### Results: shear modulus and transverse speed of sound of crystals of space group Cmmm that contain copper

This section reports the shear modulus and transverse speed of sound of 11 crystals of space group Cmmm that contain copper. The values were calculated with UPET, using PET-OMat-S.

| crystal | shear modulus (GPa) | transverse speed of sound (km/s) |
|---|---|---|
| LaCu2Pt3 | 54 | 2.0 |
| LaNiCu4 | 37 | 2.1 |
| Al6CuPt3Rh2 | 56 | 2.4 |
| AlNiCu2 | 41 | 2.4 |
| Cu3Rh | 56 | 2.4 |
| MnCu5 | 48 | 2.4 |
| Cu3Ru | 68 | 2.6 |
| Co3Cu | 81 | 3.0 |
| Al6Co2Cu3Rh | 59 | 3.1 |
| Al8Ni5Cu2Rh | 65 | 3.3 |
| Al8CoNi5Cu2 | 68 | 3.4 |

The lowest shear modulus was calculated for LaNiCu4, 37 GPa, whereas Co3Cu reaches the highest shear modulus in the set, 81 GPa. When the crystals are compared in pairs, the one with the higher shear modulus usually also has the higher transverse speed of sound. This does not hold for LaCu2Pt3 compared with AlNiCu2. With a higher shear modulus, 54 GPa versus 41 GPa, LaCu2Pt3 nonetheless has a lower transverse speed of sound, 2.0 km/s versus 2.4 km/s.

Whether each of these crystals can be synthesised is not established by such calculations. Some are known only as hypothetical structures.